Crystals of space group P31m: Grüneisen parameter and lattice parameter c

Each of the 6 crystals of space group P31m below appears with its Grüneisen parameter and lattice parameter c, computed with PET-OMAD-S in UPET 0.3.1.

```
crystal  Grüneisen parameter at 300 K  c (Å)
Al6As5N                          0.63  6.296
Al6P5N                           0.55  6.097
Al6AsN5                          0.78  5.197
Al6PN5                           0.87  5.163
Al5BN6                           0.81  4.837
AlB5N6                           0.79  4.297
```

At 0.87, the Grüneisen parameter of Al6PN5 is the largest in the table, while Al6P5N has the smallest, 0.55. There is a tendency for the lattice parameter c to be smaller where the Grüneisen parameter is larger. This does not hold for Al6PN5 and AlB5N6. The Grüneisen parameter of Al6PN5 is larger (0.87 against 0.79), while its lattice parameter c is larger (5.163 Å against 4.297 Å).